## Table of density, minimum optical phonon frequency and maximum zone-centre phonon frequency without LO shift for crystals that contain palladium

Below are the density, minimum optical phonon frequency and maximum zone-centre phonon frequency without LO shift of 10 crystals that contain palladium, all calculated with EAM using LAMMPS 22 Jul 2025.

```
crystal	density (g/cm³)	min. optical phonon at Γ (cm⁻¹)	max. phonon at Γ, no LO shift (cm⁻¹)
AgAu2Pd (F-43m)	15.3	97.99	152.22
Au3Pd2 (C2/m)	16.6	65.68	155.97
PdPt3 (Pmmm)	19.3	74.41	182.62
AgPd (WC type)	11.3	74.22	188.91
CoPdPt (I4mm)	14.7	108.56	243.27
Fe3Co4Pd4Pt (Pmm2)	11.0	77.45	260.69
FeNi2Pd2Pt (C2)	12.4	83.96	262.01
FeCo2Pd (P4/mmm)	9.4	157.53	268.11
Co3Pd (Cu3Au type)	9.6	163.44	276.65
Fe3Co4Pd (Pm)	9.0	77.24	324.10
```

Of the crystals in the table, PdPt3 has the highest density, at 19.3 g/cm³, and Fe3Co4Pd has the lowest density, at 9.0 g/cm³. The maximum zone-centre phonon frequency without LO shift and the density tend to move in opposite directions in this set. An exception to this is PdPt3. Its maximum zone-centre phonon frequency without LO shift (182.62 cm⁻¹) is higher than that of AgAu2Pd (152.22 cm⁻¹), yet its density (19.3 g/cm³) is higher than the 15.3 g/cm³ of AgAu2Pd.